The table lists density, formation energy, mean nearest-neighbour distance and density of states near the Fermi level for 9 crystals of space group P-3m1, calculated with PBE in GPAW 26.7.0.

```
crystal	density (g/cm³)	formation energy (eV/atom)	mean nearest-neighbour distance (Å)	DOS within 0.2 eV of the Fermi level (states/eV per atom)
Cs2BaZrS4	4.11	-1.3204	2.9987	1.0
Ti2MoN3	6.63	-1.1785	2.1259	0.5
Al3Ni2	4.74	-0.6152	2.4475	0.3
Ga3Ni2	7.64	-0.4165	2.4567	0.3
Cd3Te2Se	6.93	-0.3310	2.9688	0.4
NiAuBi2	12.10	-0.0607	2.7748	0.5
Fe3Co2Ni	8.21	-0.0086	2.4618	1.2
CuAu2	15.40	-0.0075	2.6962	0.3
Hg3Bi2	9.97	0.0275	3.1141	0.3
```

The formation energy is highest for Hg3Bi2, at 0.0275 eV/atom, and lowest for Cs2BaZrS4, at -1.3204 eV/atom. Where the formation energy is higher, the density is usually higher too. The trend fails for Al3Ni2 against Ti2MoN3. Formation energy: -0.6152 eV/atom and -1.1785 eV/atom. Density: 4.74 g/cm³ and 6.63 g/cm³. So Al3Ni2 has the higher formation energy, yet its density is lower.